# Data set: ionisation energy and electron affinity of films with (010) faces

Each row of the table corresponds to one of 17 films with (010) faces and gives its ionisation energy and electron affinity. The values were calculated with LDA using VASP 6.6.1. The crystal structures used here had already been relaxed with PBE before these calculations were run.

| crystal | crystal structure | film | ionisation energy (eV) | electron affinity (eV) |
|---|---|---|---|---|
| ZrO2(010) | P2_1/c | 7.9 Å | 4.073 | 1.904 |
| ScNbSi2(010) | Pmn2_1 | 13.9 Å | 2.560 | 2.455 |
| MgSiN2(010) | Pna2_1 | 16.2 Å | 5.773 | 2.798 |
| Ge4SnTe4S(010) | Cm | 4.2 Å | 5.010 | 4.204 |
| Ge2SnTe3(010) | Cm | 4.3 Å | 4.860 | 4.282 |
| Ge2TeS(010) | Cm | 8.1 Å | 5.167 | 4.286 |
| Ge2BiSbTe5(010) | Cm | 12.3 Å | 4.872 | 4.324 |
| GaInSbAs(010) | Pmm2 | 11.0 Å | 4.609 | 4.542 |
| Ga5InAs6(010) | Cm | 18.6 Å | 5.078 | 4.662 |
| Ga3Sb2As(010) | Imm2 | 19.3 Å | 4.746 | 4.681 |
| Sn2Sb2Se5(010) | Cm | 8.9 Å | 4.945 | 4.752 |
| TiSiGe(010) | Imm2 | 3.5 Å | 5.008 | 4.970 |
| GaInN2(010) | Pmc2_1 | 17.7 Å | 5.471 | 5.066 |
| ScInS3(010) | Cm | 7.6 Å | 6.582 | 5.212 |
| SiO2(010) | Cc | 8.8 Å | 6.944 | 5.371 |
| NbVO5(010) | Cm | 7.5 Å | 7.356 | 5.435 |
| GeSnO4(010) | Cmmm | 10.0 Å | 7.512 | 6.726 |

Looking at the ionisation energy and the electron affinity side by side, the two tend to increase together: a higher ionisation energy mostly comes with a larger electron affinity. An example that runs the other way is MgSiN2(010), whose ionisation energy of 5.773 eV is higher than the 4.746 eV of Ga3Sb2As(010), while its electron affinity, 2.798 eV, is smaller than the 4.681 eV found for Ga3Sb2As(010). A further exception is Ge4SnTe4S(010), which has a higher ionisation energy than GaInSbAs(010) (5.010 eV against 4.609 eV), yet its electron affinity, at 4.204 eV, is smaller than that of GaInSbAs(010), which is 4.542 eV.